This table holds calculated volume per atom and density for 16 crystals that contain arsenic. The method was PET-MAD-S 1.6, run in UPET 0.3.1. One column is different: the mean atomic mass is taken from the formula, not from the calculations.

| crystal | mean atomic mass (u) | volume per atom (Å³) | density (g/cm³) |
|---|---|---|---|
| Al6Sb3AsP2 (P31m) | 55.34 | 25.3 | 3.636 |
| Al12Sb3As8P (Cm) | 54.98 | 24.2 | 3.765 |
| AlGaAsP (I2_12_12_1) | 50.65 | 21.6 | 3.893 |
| Al3SbAsN (P3m1) | 48.61 | 20.1 | 4.012 |
| Sr3AsN (Pm-3m) | 70.36 | 26.2 | 4.452 |
| Al2InSbAs4 (Pm) | 73.78 | 26.5 | 4.620 |
| Ga2AsP (P2_1/m) | 61.34 | 21.6 | 4.720 |
| In4AsP3 (Pmm2) | 78.39 | 26.4 | 4.935 |
| AlGa4SbAs4 (Imm2) | 72.73 | 24.0 | 5.035 |
| LiAsSe2 (P4/mmm) | 59.95 | 19.6 | 5.067 |
| In2AsP (R3m) | 83.88 | 27.0 | 5.150 |
| In5As3P2 (C2) | 86.08 | 27.3 | 5.236 |
| ZnCd5BiAsP2 (Amm2) | 97.33 | 25.6 | 6.308 |
| CdAs (Pbca) | 93.67 | 23.9 | 6.508 |
| Tl3AsSeS2 (Cm) | 118.74 | 28.6 | 6.884 |
| Ca3Hg3As2P (P-6) | 100.31 | 23.5 | 7.096 |

The highest density belongs to Ca3Hg3As2P, with 7.096 g/cm³. The lowest density belongs to Al6Sb3AsP2, with 3.636 g/cm³. On the whole, a crystal with a higher mean atomic mass also has a higher density. This is a tendency, not a law.

Compare Al2InSbAs4 and LiAsSe2. Al2InSbAs4 has the higher mean atomic mass, 73.78 u against 59.95 u. But its density, 4.620 g/cm³, is lower than the 5.067 g/cm³ of LiAsSe2. Al2InSbAs4 is the less dense crystal, though its atoms are heavier. That comes down to volume. Each atom occupies 26.5 Å³ in Al2InSbAs4 and 19.6 Å³ in LiAsSe2. Mass divided by volume per atom gives the density. The same happens with Al6Sb3AsP2 and Al3SbAsN. Of the two, Al6Sb3AsP2 has the higher mean atomic mass: 55.34 u as against 48.61 u. But the density of Al6Sb3AsP2 is lower than that of Al3SbAsN, at 3.636 g/cm³ as against 4.012 g/cm³. Compare Al6Sb3AsP2 with Al3SbAsN. The first has heavier atoms but the lower density. The whole reason is the room they take up: 25.3 Å³ per atom, against 20.1 Å³. Density is mean atomic mass over volume per atom. For the 6 crystals that contain aluminium, the density averages 4.160 g/cm³. For all the others it averages 5.636 g/cm³.